# Crystals that contain barium: minimum direct gap and effective hole mass

Here we look at 7 crystals that contain barium. Their minimum direct gap and effective hole mass were calculated in GPAW with GLLB-SC, and the table below shows the results. All calculations start from structures that were relaxed with PBE in a previous step. The column with the mean atomic mass is derived from the formula and does not come from the calculations.

| crystal | structure | mean atomic mass (u) | minimum direct gap (eV) | hole mass (mₑ) |
|---|---|---|---|---|
| BaTiTe2H2 | Pmm2 | 73.7 | 0.6 | 0.359 |
| BaTiO3 | R3m | 46.6 | 5.0 | 1.928 |
| BaMgTeSe | R3m | 92.1 | 3.6 | 0.498 |
| BaSrMg4P4 | P-3m1 | 44.6 | 3.0 | 0.425 |
| Ba2MgB6O12 | R-3 | 26.5 | 9.3 | 3.601 |
| BaSrMg4Bi4 | P-3m1 | 115.8 | 1.3 | 0.160 |
| BaSrMg4Sb4 | P-3m1 | 80.9 | 2.5 | 0.284 |

There is a general tendency in the table for the minimum direct gap to increase as the effective hole mass increases. You can see an exception in BaTiTe2H2 and BaSrMg4Bi4: BaTiTe2H2 has the larger effective hole mass of the two, 0.359 mₑ compared with 0.160 mₑ, and still its minimum direct gap (0.6 eV) is smaller than that of BaSrMg4Bi4 (1.3 eV). Of all the crystals here, Ba2MgB6O12 has the largest minimum direct gap (9.3 eV), while BaTiTe2H2 has the smallest (0.6 eV).